## Films with (001) faces: surface energy and density of states near the Fermi level

For 7 films with (001) faces, the surface energy and density of states near the Fermi level listed here come from calculations with PBEsol, carried out in GPAW 26.7.0.

```
crystal       crystal structure    film  surface energy (J/m²)  DOS within 0.2 eV of the Fermi level (states/eV per atom)
NiPdSi2(001)             P2_1/m  17.5 Å                  1.922                                                       0.38
TaTeS(001)                I-4m2   5.2 Å                  0.477                                                       0.48
RhGe(001)                 P2_13  12.1 Å                  1.348                                                       0.51
CoNiB2(001)              P2_1/m   5.3 Å                  2.615                                                       0.65
ZrRuP(001)                 Pnma  14.6 Å                  2.627                                                       0.76
W2Mo(001)                I4/mmm  14.2 Å                  4.383                                                       0.81
Ta(001)                     bcc  14.8 Å                  2.771                                                       0.97
```

The highest surface energy in the table belongs to W2Mo(001), at 4.383 J/m², while TaTeS(001) sits at the other end with 0.477 J/m². There is a general trend linking the two properties. Crystals whose density of states near the Fermi level is higher mostly have a surface energy that is higher too. TaTeS(001) and NiPdSi2(001) go against the tendency: TaTeS(001) has the higher density of states near the Fermi level of the two (0.48 states/eV per atom against 0.38 states/eV per atom), while its surface energy is lower (0.477 J/m² against 1.922 J/m²).